# Computed estimated Vickers hardness and Poisson's ratio for a set of crystals that contain tin

Here you find 8 crystals that contain tin with their estimated Vickers hardness and Poisson's ratio, each calculated with PET-OMat-S in UPET 0.3.1.

```
crystal,structure,estimated Vickers hardness (GPa),Poisson's ratio
SiGeSn2,Imm2,4.75,0.24
SiGeSn2,P3m1,4.76,0.23
Si3Ge2Sn,Cm,6.46,0.23
Si3Ge2Sn,P3m1,6.47,0.22
Si7Ge2SnC2,Cm,8.17,0.24
SnC3,P-4m2,14.88,0.29
GeSn5N8,R-3m,15.02,0.24
Si5SnC6,R3,24.00,0.17
```

The Poisson's ratio and the estimated Vickers hardness show no clear relation in this table. The Poisson's ratio ranges from 0.17 for Si5SnC6 up to 0.29 for SnC3.